# Maximum gap near the Fermi level and maximum atomic spin moment for a set of point defects in crystals that contain sulfur

The maximum gap near the Fermi level and maximum atomic spin moment given below were computed for 6 point defects in crystals that contain sulfur at the HSE06 level, with VASP 6.6.1 used for all runs. The structures used were not relaxed with the present method but had been relaxed earlier with PBE+D3(BJ).

```
crystal	crystal structure	defect	max. gap near the Fermi level (eV)	max. spin moment of an atom (μB)
TiSnS4	P-3m1	S vacancy (next to 3 Ti), −1.2% biaxial strain in the (0001) plane, cell of 23 atoms	0.37	0.631
TaReMo2S8	Pmm2	Mo interstitial, cell of 25 atoms	0.51	0.000
ZrSnS4	P3m1	2.78% Sb	0.66	0.285
WMoS4	P-6m2	Re-doped, −1% biaxial strain in the (0001) plane, cell of 24 atoms	0.67	0.361
HfS3	P2_1/m	Ta-doped, +1.5% biaxial strain in the (001) plane, cell of 32 atoms	1.15	0.560
SnS2	CdI2 type	Sn vacancy, cell of 26 atoms	1.49	0.319
```

In this set of crystals, maximum atomic spin moment and maximum gap near the Fermi level do not appear to be related in any clear way. The largest maximum gap near the Fermi level in the table is found for the Sn vacancy in SnS2 (1.49 eV), and the smallest maximum gap near the Fermi level for the S vacancy in TiSnS4 (0.37 eV).